Computed transverse speed of sound, bulk modulus and longitudinal speed of sound of crystals that contain gallium

I ran PET-OMat-S calculations in UPET for 7 crystals that contain gallium, and the table gives the resulting transverse speed of sound, bulk modulus and longitudinal speed of sound.

```
crystal           transverse speed of sound (km/s)  bulk modulus (GPa)  longitudinal speed of sound (km/s)
Li2AlGa2Ge (P1)                              2.323                48.0                               4.409
Ga4BiSbAsP (Cm)                              2.270                49.0                               3.969
Ga3Sb2P (Imm2)                               2.568                51.5                               4.363
AlGa5SbAs5 (Pm)                              2.716                56.5                               4.633
HfVGa4 (Pmmm)                                2.350               100.1                               4.378
AlGaIn4N6 (Cm)                               3.345               134.6                               6.065
AlGa3Co4 (Im-3m)                             2.865               172.9                               5.647
```

- There is a general tendency for the bulk modulus to be higher in crystals whose transverse speed of sound is higher, with some departures.
- This does not hold for Li2AlGa2Ge and Ga4BiSbAsP. Although the transverse speed of sound of Li2AlGa2Ge is higher (2.323 km/s compared with 2.270 km/s), its bulk modulus is lower (48.0 GPa compared with 49.0 GPa).
- For Li2AlGa2Ge the transverse speed of sound is 2.323 km/s, and for HfVGa4 it is 2.350 km/s, so the two are close. Their bulk moduli, however, are 48.0 GPa and 100.1 GPa.